The table lists the Young's modulus and density of 6 crystals that contain sodium, calculated with SevenNet-0+D3(BJ) in SevenNet.

```json
[
  {"crystal": "K3NaS2O8 (P-3m1)", "Young's modulus (GPa)": 53, "density (g/cm³)": 2.7},
  {"crystal": "RbK3Na4Te4 (P-43m)", "Young's modulus (GPa)": 9, "density (g/cm³)": 2.9},
  {"crystal": "K3NaTe2O8 (P-3m1)", "Young's modulus (GPa)": 34, "density (g/cm³)": 3.5},
  {"crystal": "KNaNb2O6 (R3)", "Young's modulus (GPa)": 82, "density (g/cm³)": 4.0},
  {"crystal": "Na2CeYSe4 (C2/m)", "Young's modulus (GPa)": 56, "density (g/cm³)": 4.8},
  {"crystal": "NaHf2BiO6 (P4/mmm)", "Young's modulus (GPa)": 188, "density (g/cm³)": 8.4}
]
```

- The density and the Young's modulus tend to rise together: where the density is higher, the Young's modulus is usually higher.
- Compare RbK3Na4Te4 and K3NaS2O8: the density of RbK3Na4Te4 is higher (2.9 g/cm³ against 2.7 g/cm³), while its Young's modulus of 9 GPa is lower than the 53 GPa of K3NaS2O8.
- The Young's modulus is highest for NaHf2BiO6 and lowest for RbK3Na4Te4, with values of 188 GPa and 9 GPa.